The entries of the following table give the density and mean nearest-neighbour distance of 8 crystals of space group C2/m that contain nitrogen, as computed with PET-OMat-S in UPET. The mean atomic mass given in the table is not a calculated result but follows directly from the chemical formula.

| crystal | density (g/cm³) | mean nearest-neighbour distance (Å) | mean atomic mass (u) |
|---|---|---|---|
| Hf3TiN4 | 11.82 | 2.218 | 80 |
| Zr2HfN3 | 9.31 | 2.263 | 67 |
| YIn5N6 | 7.74 | 2.332 | 62 |
| YGa5N6 | 6.72 | 2.077 | 43 |
| La5SbN4 | 6.36 | 2.555 | 87 |
| Al5InN6 | 4.99 | 2.013 | 28 |
| Sc3GaN4 | 4.85 | 2.209 | 33 |
| YAl5N6 | 4.44 | 2.005 | 26 |

The mean nearest-neighbour distance and the mean atomic mass broadly rise together. Where the mean nearest-neighbour distance is larger, the mean atomic mass is usually higher too. A counterexample is provided by YIn5N6, whose mean nearest-neighbour distance of 2.332 Å is larger than the 2.218 Å of Hf3TiN4, while its mean atomic mass of 62 u is lower than that of Hf3TiN4, which is 80 u.